## A comparison of maximum atomic spin moment and maximum shift of a host atom among cobalt vacancies

For each of 10 cobalt vacancies, we calculated the maximum atomic spin moment and maximum shift of a host atom with PBEsol, using VASP 6.6.1.

\begin{tabular}{lrrrr}
\hline
crystal & crystal structure & defect & max. spin moment of an atom (μB) & max. shift of a host atom (Å) \\
\hline
BaCoO3 & P6\_3/mmc & Co vacancy, cell of 29 atoms & 1.286 & 0.21 \\
Al3CoNiRh & Immm & Co vacancy (site 1 of 2), cell of 23 atoms & 0.000 & 0.09 \\
V2CoNiSi2 & P-4m2 & Co vacancy, cell of 23 atoms & 0.000 & 0.28 \\
Al2CoRh & P4/mmm & Co vacancy, cell of 31 atoms & 0.000 & 0.05 \\
HfCo2 & cubic Laves & Co vacancy, cell of 23 atoms & 0.419 & 0.02 \\
CoCO3 & R-3c & Co vacancy, cell of 29 atoms & 2.657 & 0.27 \\
FeCo & CsCl type & Co vacancy, cell of 31 atoms & 2.742 & 0.09 \\
NaCoO2 & R-3m & Co vacancy, cell of 27 atoms & 0.357 & 0.23 \\
CoCu & R-3m & Co vacancy, cell of 31 atoms & 1.620 & 0.04 \\
Cr2CoO4 & spinel & Co vacancy, cell of 27 atoms & 2.694 & 0.14 \\
\hline
\end{tabular}

Compare the Co vacancy in CoCO3 (maximum atomic spin moment 2.657 μB, maximum shift of a host atom 0.27 Å) with the Co vacancy in Cr2CoO4 (maximum atomic spin moment 2.694 μB, maximum shift of a host atom 0.14 Å). The maximum atomic spin moment nearly agrees, while the maximum shift of a host atom does not. The maximum atomic spin moment and the maximum shift of a host atom appear to vary independently here.